For 17 crystals that contain iron I calculated the net spin moment per atom, degree of spin polarisation near the Fermi level and density of states near the Fermi level with PBE, using GPAW. The results are in the table below. All structures come from an earlier relaxation with PBEsol. The mean atomic mass is not a calculated result. It follows from the formula.

| crystal | structure | net moment per atom (μB) | degree of spin polarisation (%) | DOS within 0.2 eV of the Fermi level (states/eV per atom) | mean atomic mass (u) |
|---|---|---|---|---|---|
| Mn2Fe5Ni | Amm2 | 1.639 | 2 | 1.54 | 55.97 |
| TaFe2 | cubic Laves | 0.773 | 18 | 1.28 | 97.55 |
| FeCoNi6 | P4/mmm | 1.052 | 75 | 1.25 | 58.37 |
| GaFe2Ru | Heusler | 1.314 | 40 | 1.05 | 70.62 |
| MnFe2Si | Heusler | 0.750 | 98 | 1.00 | 48.68 |
| FeCo3Cu3W | P-4m2 | 0.542 | 35 | 0.96 | 75.89 |
| Fe3CoPt3 | Cm | 1.593 | 50 | 0.92 | 115.96 |
| Fe2AsCl | P-6m2 | 0.917 | 46 | 0.92 | 55.52 |
| FeNiB | Fmmm | 0.561 | 7 | 0.83 | 41.78 |
| Fe2Pd | I4/mmm | 1.900 | 59 | 0.80 | 72.70 |
| HfFe2 | cubic Laves | 0.988 | 2 | 0.79 | 96.73 |
| Fe2Ni4PdPt | Pmmm | 1.169 | 61 | 0.77 | 81.00 |
| FeCoNi | Pmm2 | 1.606 | 55 | 0.77 | 57.82 |
| MnFeNi6 | P4/mmm | 1.211 | 32 | 0.74 | 57.87 |
| FeNi3 | Cu3Au type | 1.178 | 58 | 0.73 | 57.98 |
| CaMnFeAs2 | I-4m2 | 0.524 | 41 | 0.65 | 60.14 |
| VFeB8 | P2/m | 0.026 | 29 | 0.26 | 19.33 |

Knowing the net spin moment per atom of a crystal here tells you little about its mean atomic mass. The net spin moment per atom hardly separates Fe3CoPt3 (1.593 μB) from FeCoNi (1.606 μB). The mean atomic mass does: 115.96 u against 57.82 u. Net spin moment per atom ranges from 0.026 μB for VFeB8 up to 1.900 μB for Fe2Pd.